For 9 films with (001) faces, the table reports the electron affinity, band gap and ionisation energy. All entries come from PBE calculations that we run in VASP.

| crystal | crystal structure | film | electron affinity (eV) | band gap (eV) | ionisation energy (eV) |
|---|---|---|---|---|---|
| SiO2(001) | rutile | 6.7 Å | 4.64 | 2.26 | 6.898 |
| Si(001) | diamond | 13.7 Å, H-capped | 3.90 | 1.04 | 4.936 |
| Sc5PN4(001) | I4/m | 4.8 Å | 3.69 | 0.54 | 4.232 |
| Ta3N5(001) | Cmcm | 20.7 Å | 3.57 | 1.23 | 4.801 |
| In2WO6(001) | P4_2/mnm | 19.3 Å | 3.49 | 1.27 | 4.762 |
| MgZnO2(001) | I4_1/amd | 8.6 Å | 3.30 | 1.28 | 4.577 |
| ZrTiO4(001) | P2/c | 5.2 Å | 3.24 | 3.00 | 6.236 |
| SnF2(001) | P4_12_12 | 15.0 Å | 2.75 | 3.04 | 5.788 |
| MgS(001) | rock salt | 15.7 Å | 2.73 | 2.77 | 5.500 |

The band gap and the ionisation energy follow a common trend: where the band gap is larger, the ionisation energy is usually higher too. The trend does not hold for MgZnO2(001) and Si(001). Although the band gap of MgZnO2(001) is larger (1.28 eV against 1.04 eV), its ionisation energy is lower (4.577 eV against 4.936 eV). The table spans band gap values between 0.54 eV, for Sc5PN4(001), and 3.04 eV, for SnF2(001).